**Calculated band gaps for crystals that contain indium**

Here we have 9 crystals that contain indium, and the table gives their band gaps as we calculate them with HSE06 in PySCF 2.15.1. The structures we start from come out of an earlier relaxation with PBEsol, not with the method used here. Unlike the other columns, the mean atomic mass follows from the formula rather than from the calculations.

| crystal | band gap (eV) | mean atomic mass (u) |
|---|---|---|
| In4As3P (Amm2) | 0.43 | 89.38 |
| In4As3P (P-43m) | 0.47 | 89.38 |
| In3As2P (P3m1) | 0.49 | 87.55 |
| In2AsP (I-42d) | 0.72 | 83.88 |
| Ga2InAs3 (Imm2) | 0.72 | 79.84 |
| AlGaInAs3 (P3m1) | 0.83 | 72.72 |
| Al2In2As3P (Amm2) | 1.65 | 67.42 |
| CuInS2 (I-42d) | 0.71 | 60.62 |
| GaIn2N3 (P-3m1) | 1.24 | 56.90 |

- The band gap runs from 0.43 eV for In4As3P (Amm2) up to 1.65 eV for Al2In2As3P.
- When the band gap goes up, the mean atomic mass mostly goes down.
- Not every pair follows it. AlGaInAs3 has a band gap of 0.83 eV and CuInS2 one of 0.71 eV, but the mean atomic mass of AlGaInAs3 is 72.72 u, which is higher than the 60.62 u of CuInS2.
- For In2AsP we find a band gap of 0.72 eV and a mean atomic mass of 83.88 u. For CuInS2 the band gap is about the same, 0.71 eV, but the mean atomic mass is clearly different, 60.62 u.